The 9 crystals of three elements in the table below were treated with AM05 in SIESTA 5.4.2, and their calculated band gap, effective hole mass and effective electron mass are listed. Structural relaxation had been performed separately, using PBEsol, before the properties were calculated. The mean atomic mass is not a calculated quantity but follows directly from the chemical formula.

| crystal | structure | mean atomic mass (u) | band gap (eV) | hole mass (mₑ) | electron mass (mₑ) |
|---|---|---|---|---|---|
| YTaO4 | P2/c | 55.64 | 3.93 | 1.9 | 1.626 |
| LaLuO3 | P3m1 | 72.38 | 4.06 | 1.1 | 1.103 |
| Sr3ReH7 | P6_3/mmc | 41.47 | 1.05 | 2.2 | 0.922 |
| Si2CO6 | C2 | 18.24 | 6.26 | 2.6 | 0.621 |
| AlInO3 | R-3c | 37.96 | 2.13 | 1.7 | 0.285 |
| NaAgBr2 | P4/mmm | 72.67 | 1.05 | 0.6 | 0.222 |
| In2SeS2 | Cc | 74.55 | 1.54 | 0.8 | 0.181 |
| In2Se2S | P1 | 83.93 | 1.21 | 0.4 | 0.146 |
| In4Se5S | P1 | 88.62 | 1.08 | 0.4 | 0.129 |

The mean effective hole mass is 0.5 mₑ for the 3 crystals that contain sulfur and 1.7 mₑ for those that do not. A higher mean atomic mass is, on the whole, accompanied by a smaller effective hole mass. The comparison of YTaO4 with AlInO3 runs counter to this trend. Although YTaO4 has the higher mean atomic mass of the two (55.64 u against 37.96 u), its effective hole mass is larger (1.9 mₑ against 1.7 mₑ).